**Calculated effective hole mass, Grüneisen parameter, elastic constant C11 and c-axis thermal expansion coefficient at 300 K of crystals of space group R3m that contain phosphorus**

Listed below are 6 crystals of space group R3m that contain phosphorus together with their effective hole mass, Grüneisen parameter, elastic constant C11 and c-axis thermal expansion coefficient at 300 K. All values were calculated with PBEsol using VASP 6.6.1.

```
crystal    hole mass (mₑ)  Grüneisen parameter at 300 K  C11 (GPa)  c-axis thermal expansion coefficient at 300 K (×10⁻⁶/K)
GaInP2               0.16                           0.7        131                                                     4.67
Ga4AsP3              0.18                           0.7        157                                                     5.43
GaBP2                0.26                           0.8        213                                                     3.69
Al3GaAs3P            0.21                           0.6        139                                                     4.09
AlGa3P4              0.23                           0.7        163                                                     4.57
AlBP2                0.35                           0.7        197                                                     1.79
```

Of all crystals in the table, GaInP2 has the lowest elastic constant C11 (131 GPa) and GaBP2 the highest (213 GPa). In general, the elastic constant C11 is higher where the effective hole mass is larger. An exception is found for Al3GaAs3P and Ga4AsP3: the effective hole mass of Al3GaAs3P is larger (0.21 mₑ against 0.18 mₑ), yet its elastic constant C11 is lower (139 GPa against 157 GPa).